This table gives calculated mean nearest-neighbour distance and formation energy for 12 crystals of space group P4/m. The method is r2SCAN, and the calculations were done in the unnamed code. The mean atomic mass comes from the formula alone, not from the calculations.

| crystal | mean nearest-neighbour distance (Å) | mean atomic mass (u) | formation energy (eV/atom) |
|---|---|---|---|
| GaNi5Hg4 | 2.56 | 117 | 0.1003 |
| LuYAl4C4 | 2.08 | 42 | 0.0678 |
| Li4GaNi5 | 2.41 | 39 | 0.0357 |
| GaCd4Ni5 | 2.55 | 81 | −0.0373 |
| Mg4GaNi5 | 2.52 | 46 | −0.1779 |
| Ta2Ga3 | 2.63 | 114 | −0.1830 |
| Zn4GaNi5 | 2.46 | 62 | −0.2751 |
| Ti2Ga3 | 2.63 | 61 | −0.5137 |
| Hf5NbB4 | 2.28 | 103 | −0.5317 |
| La4InSnPb4 | 3.17 | 162 | −0.6992 |
| La4InGe4Sn | 2.89 | 108 | −0.8736 |
| Li2TiWO6 | 1.98 | 34 | −2.5665 |

The mean nearest-neighbour distance does not follow the formation energy in any consistent way here. Crystals that contain gallium, 7 in all, average −0.1501 eV/atom in formation energy, against −0.9206 eV/atom for the rest.